The table lists the maximum atomic spin moment and substitution energy of 13 bismuth-doped crystals, all calculated with PBE in CP2K.

| crystal | crystal structure | defect | max. spin moment of an atom (μB) | substitution energy (eV) |
|---|---|---|---|---|
| Si3GeO8 | P2/m | Bi-doped, cell of 48 atoms | 0.363 | 8.50 |
| ZrHfO4 | P-4m2 | Bi-doped, cell of 24 atoms | 0.230 | 8.27 |
| CaMgF4 | P4/mmm | Bi-doped, cell of 24 atoms | 0.971 | 7.99 |
| HfSi5N8 | Pm | Bi-doped, cell of 42 atoms | 0.265 | 7.65 |
| SiO2 | R32 | Bi-doped, cell of 27 atoms | 0.222 | 7.12 |
| TiMn2SnO6 | R3 | Bi-doped, cell of 40 atoms | 4.757 | 6.46 |
| CsCaCl3 | Cmmm | Bi-doped, −1.5% biaxial strain in the (110) plane, cell of 30 atoms | 0.893 | 6.23 |
| SiGeS4 | I-4 | Bi-doped, cell of 30 atoms | 0.218 | 2.70 |
| Hf3TeS5 | – | Bi-doped, sheet, cell of 36 atoms | 0.546 | 2.46 |
| TiSnPb2O6 | P4mm | Bi-doped, cell of 40 atoms | 0.276 | 1.98 |
| Co3Sn2S2 | R-3m | Bi-doped, cell of 28 atoms | 0.492 | 0.76 |
| S | P3_221 | Bi-doped, cell of 27 atoms | 0.859 | 0.45 |
| HgWTeO6 | P-42_1m | Bi-doped, cell of 36 atoms | 0.119 | 0.15 |

The substitution energy spans from 0.15 eV for Bi-doped HgWTeO6 to 8.50 eV for Bi-doped Si3GeO8. Across the table, the substitution energy and the maximum atomic spin moment vary without a clear connection. Among the 4 crystals that contain sulfur, the substitution energy averages 1.59 eV. Outside this group the average is 6.04 eV.

The defects are neutral, and their energies are for atoms exchanged with the pure elements.